**Crystals of space group P3m1 that contain antimony: calculated net spin moment per atom, density of states near the Fermi level and degree of spin polarisation near the Fermi level**

The table lists the net spin moment per atom, density of states near the Fermi level and degree of spin polarisation near the Fermi level of 6 crystals of space group P3m1 that contain antimony, which we calculate with LDA in SIESTA. The crystal structures come from an earlier relaxation with PBEsol. The formula alone gives the mean atomic mass, so this column is not a calculated result.

```
crystal      net moment per atom (μB)  mean atomic mass (u)  DOS within 0.2 eV of the Fermi level (states/eV per atom)  degree of spin polarisation (%)
Mn3Au2PtSb3                     1.503                   124                                                       0.35                                6
Mn3Cu2PtSb3                     1.412                    95                                                       0.43                               18
Mn3Ni2PtSb3                     1.333                    94                                                       0.25                               95
Mn3Co2PtSb3                     1.119                    94                                                       0.43                               89
Mn3PtRu2Sb3                     0.963                   103                                                       0.67                               16
FeNiSbBr                        0.513                    79                                                       1.32                               64
```

Mn3Au2PtSb3 gives the lowest degree of spin polarisation near the Fermi level we find in this table, 6 %, while Mn3Ni2PtSb3 gives the highest degree of spin polarisation near the Fermi level, 95 %. As a tendency, the table pairs a higher degree of spin polarisation near the Fermi level with a lower mean atomic mass. The tendency does not hold for Mn3Ni2PtSb3 and FeNiSbBr. Although Mn3Ni2PtSb3 has the higher degree of spin polarisation near the Fermi level of the two, 95 % against 64 %, its mean atomic mass of 94 u is higher than the 79 u of FeNiSbBr.